Crystals of space group P-3m1: electron mean free path at 300 K and shear modulus

Each row of the table is one of 8 crystals of space group P-3m1. The columns give the electron mean free path at 300 K and shear modulus. These are results of r2SCAN calculations in the unnamed plane-wave code.

| crystal | electron mean free path at 300 K (nm) | shear modulus (GPa) |
|---|---|---|
| Zr2PC | 1.73 | 74.2 |
| TaVC2 | 3.55 | 185.3 |
| HfTa2C3 | 5.49 | 228.0 |
| InAuPd2 | 13.47 | 24.7 |
| TaMo2 | 17.90 | 100.4 |
| AlAg | 19.54 | 29.5 |
| Hf2TiC3 | 20.82 | 189.2 |
| HfTi2C3 | 20.82 | 187.8 |

Sort the crystals by electron mean free path at 300 K. The shear modulus then follows no clear trend. Take the 5 crystals that contain carbon. Their shear moduli average 172.9 GPa. The remaining crystals average 51.5 GPa. HfTa2C3 has the highest shear modulus, with 228.0 GPa. InAuPd2 has the lowest, with 24.7 GPa.